Below are defect formation energy, density of states near the Fermi level, maximum shift of a host atom and outward shift of the neighbours for 9 point defects in crystals that contain nickel. All numbers come from our own r2SCAN calculations in VASP.

```
crystal   crystal structure                                                       defect  defect formation energy (eV)  DOS within 0.4 eV of the Fermi level (states/eV per atom)  max. shift of a host atom (Å)  mean outward shift of neighbours (Å)
CoNi2Si6             I4/mmm                                 Co vacancy, cell of 35 atoms                         3.408                                                       0.23                            0.1                                 −0.08
Al5Ni                  P2/m  Ni-on-Al antisite (next to 8 Al and 4 Ni), cell of 36 atoms                        −0.127                                                       0.35                            0.2                                 −0.04
ScNi2           cubic Laves                                 Ni vacancy, cell of 23 atoms                         2.255                                                       0.77                            0.0                                 −0.02
FeNiPt2              P4/mmm                                 Ni vacancy, cell of 31 atoms                         1.384                                                       0.64                            0.0                                 −0.02
Ni7Ag                 Fm-3m        Ni vacancy (next to 2 Ag and 10 Ni), cell of 31 atoms                         1.147                                                       1.17                            0.2                                 −0.01
Fe3Ni            Cu3Au type                          Fe-on-Ni antisite, cell of 32 atoms                         0.339                                                       0.89                            0.0                                  0.02
Al5Ni2             P6_3/mmc           Al-on-Ni antisite (12-fold site), cell of 28 atoms                         2.836                                                       0.32                            0.2                                  0.05
CoNi3Si8             I4/mmm            Si-on-Ni antisite (site 1 of 2), cell of 24 atoms                         3.944                                                       0.27                            0.1                                  0.09
TlNi2Se2             I4/mmm                          Se-on-Ni antisite, cell of 25 atoms                         1.409                                                       0.71                            0.8                                  0.48
```

The density of states near the Fermi level is highest for the Ni vacancy in Ni7Ag (1.17 states/eV per atom) and lowest for the Co vacancy in CoNi2Si6 (0.23 states/eV per atom). We see a general tendency for a higher density of states near the Fermi level to go with a lower defect formation energy. The Ni vacancy in ScNi2 and the Ni-on-Al antisite in Al5Ni do not fit the tendency. With the higher density of states near the Fermi level (0.77 states/eV per atom against 0.35 states/eV per atom), the Ni vacancy in ScNi2 still has the higher defect formation energy (2.255 eV against −0.127 eV).